Crystals of two elements and their calculated densities

For 13 crystals of two elements, the densities were calculated with PBEsol, using Quantum ESPRESSO, and are collected in the table that follows. The mean atomic mass requires no calculation of the kind described above, since it is fixed by the formula.

| crystal | density (g/cm³) | mean atomic mass (u) |
|---|---|---|
| TiAu4 (I4/m) | 16.8 | 167.15 |
| Pd3Pt (Cu3Au type) | 14.6 | 128.59 |
| Ta3Mo5 (Pmmm) | 13.2 | 127.82 |
| RhRu4 (R-3m) | 12.6 | 101.44 |
| WN (P6_3/mmc) | 16.4 | 98.92 |
| GaSb (rock salt) | 6.9 | 95.74 |
| TiSn2 (I4/mcm) | 7.3 | 95.10 |
| PbF2 (P4_12_12) | 7.6 | 81.73 |
| AgO (P4_2/mmc) | 7.2 | 61.93 |
| CuCl (wurtzite) | 4.4 | 49.50 |
| CdP4 (P2_1/c) | 3.9 | 47.26 |
| YB2 (P6/mmm) | 5.2 | 36.84 |
| Ni3O4 (Fd-3m) | 6.2 | 34.30 |

In most cases, the crystals whose mean atomic mass is higher are also those whose density is higher. Consider, as a counterexample, Ta3Mo5 and WN. The mean atomic mass is 127.82 u for Ta3Mo5 and 98.92 u for WN, whereas the density is 13.2 g/cm³ and 16.4 g/cm³, so the density of Ta3Mo5 is lower despite its higher mean atomic mass. The atoms of Ta3Mo5 occupy 16.05 Å³ each, compared with 10.00 Å³ for those of WN. This difference in volume is what makes Ta3Mo5 less dense than WN, even though its atoms are heavier on average. Consider, too, GaSb and PbF2. Here GaSb has the higher mean atomic mass, 95.74 u against 81.73 u, while its density of 6.9 g/cm³ is lower than that of PbF2 (7.6 g/cm³). Although the atoms of GaSb are heavier than those of PbF2, GaSb has the lower density. This follows from the volume per atom, which is 23.07 Å³ for GaSb and only 17.84 Å³ for PbF2. The larger volume more than offsets the greater mass. The density is highest for TiAu4, which reaches 16.8 g/cm³, and lowest for CdP4, which has 3.9 g/cm³.